# Crystals of space group R-3m: density, mean nearest-neighbour distance and minimum direct gap

This table holds calculated density, mean nearest-neighbour distance and minimum direct gap for 12 crystals of space group R-3m. The method was MS2, run in VASP 6.6.1. Unlike the other values, the mean atomic mass is simply worked out from the formula.

```
crystal,density (g/cm³),mean nearest-neighbour distance (Å),mean atomic mass (u),minimum direct gap (eV)
CaCN2,2.3,1.538,20.0,4.55
NaAlO2,3.6,2.030,20.5,5.54
CaP2C,1.7,1.968,28.5,1.13
CsLuS2,5.6,2.889,93.0,3.03
CaAs2C,2.8,2.084,50.5,0.92
SiGe,3.9,2.394,50.4,0.94
Cs2O,4.5,2.848,93.9,1.63
CsLaS2,4.3,3.073,84.0,2.96
SnPbTe2,7.5,3.163,145.3,0.24
CsYS2,4.1,2.950,71.5,3.07
CuBiF4,6.9,2.296,58.1,0.85
CsBiS2,5.5,3.013,101.5,1.90
```

The largest mean nearest-neighbour distance belongs to SnPbTe2, with 3.163 Å. The smallest mean nearest-neighbour distance belongs to CaCN2, with 1.538 Å. Crystals with a larger mean nearest-neighbour distance tend to have a higher mean atomic mass as well. The rule is not strict. Compare CsLaS2 and Cs2O. CsLaS2 has the larger mean nearest-neighbour distance, 3.073 Å against 2.848 Å. But its mean atomic mass, 84.0 u, is lower than the 93.9 u of Cs2O.